Below are the minimum direct gap, mean nearest-neighbour distance and effective electron mass of 7 crystals that contain niobium. All values come from calculations with r2SCAN in the unnamed code.

```
crystal            minimum direct gap (eV)  mean nearest-neighbour distance (Å)  electron mass (mₑ)
Ta2NbVO10 (Pmm2)                     1.926                               1.8752                0.93
Ta2NbSbO10 (Pmm2)                    2.392                               1.9299                0.58
Sc2TaNbO8 (I-4)                      4.192                               1.9323                2.36
Nb6PbO16 (Amm2)                      2.734                               1.9635                0.62
NbBiO4 (Cmmm)                        1.680                               2.0396                0.61
RbKNb2O6 (P4/mmm)                    1.939                               2.1744                0.42
Nb2S5 (Pbam)                         0.642                               2.2870                0.48
```

Among these crystals, Sc2TaNbO8 has the largest effective electron mass, at 2.36 mₑ, while RbKNb2O6 has the smallest, at 0.42 mₑ. Crystals with a larger mean nearest-neighbour distance mostly have a smaller effective electron mass. An exception is Nb6PbO16 against Ta2NbSbO10: Nb6PbO16 has the larger mean nearest-neighbour distance of the two (1.9635 Å against 1.9299 Å), yet its effective electron mass of 0.62 mₑ is larger than that of Ta2NbSbO10 (0.58 mₑ). Averaged over the 3 crystals that contain tantalum, the effective electron mass comes to 1.29 mₑ. For the others the mean is 0.53 mₑ. Consider Ta2NbSbO10 and Sc2TaNbO8: the mean nearest-neighbour distances are nearly equal, 1.9299 Å and 1.9323 Å, but the effective electron masses are 0.58 mₑ and 2.36 mₑ.

Calculations of this kind do not show whether all of these crystals can be made, and some exist only on paper.